# Crystals that contain niobium: computed mean nearest-neighbour distance, formation energy and density

The table below lists the mean nearest-neighbour distance, formation energy and density of 10 crystals that contain niobium, all calculated with HSE06 in the unnamed code.

\begin{tabular}{lrrr}
\hline
crystal & mean nearest-neighbour distance (Å) & formation energy (eV/atom) & density (g/cm³) \\
\hline
NbIn (R-3m) & 2.94 & 0.212 & 8.3 \\
Nb3Al2Mo3 (R32) & 2.59 & -0.259 & 8.0 \\
TiNbSi2Ge2 (F222) & 2.57 & -0.497 & 6.3 \\
Nb2GaC (R-3m) & 2.34 & -0.593 & 7.7 \\
Nb4V2C3 (P-3m1) & 2.11 & -0.599 & 7.3 \\
HfNbC (Cm) & 2.20 & -0.669 & 10.4 \\
LaNbS4 (C2/c) & 2.45 & -1.533 & 4.3 \\
Mg2NbO3 (P-3m1) & 2.09 & -2.421 & 5.5 \\
NbO2 (I4\_1/amd) & 2.00 & -2.547 & 5.9 \\
Ca3NbVO8 (Cm) & 1.88 & -2.926 & 3.6 \\
\hline
\end{tabular}

On the whole, a higher formation energy goes with a higher density in this table. Compared with HfNbC, TiNbSi2Ge2 has the higher formation energy (−0.497 eV/atom against −0.669 eV/atom). Even so, its density is lower: 6.3 g/cm³ against 10.4 g/cm³. Further, the density of LaNbS4 (4.3 g/cm³) is lower than that of NbO2 (5.9 g/cm³), even though LaNbS4 has the higher formation energy of the two, with −1.533 eV/atom against −2.547 eV/atom. The density spans from 3.6 g/cm³ for Ca3NbVO8 up to 10.4 g/cm³ for HfNbC. The 3 crystals that contain carbon have a mean density of 8.5 g/cm³, the others one of 6.0 g/cm³.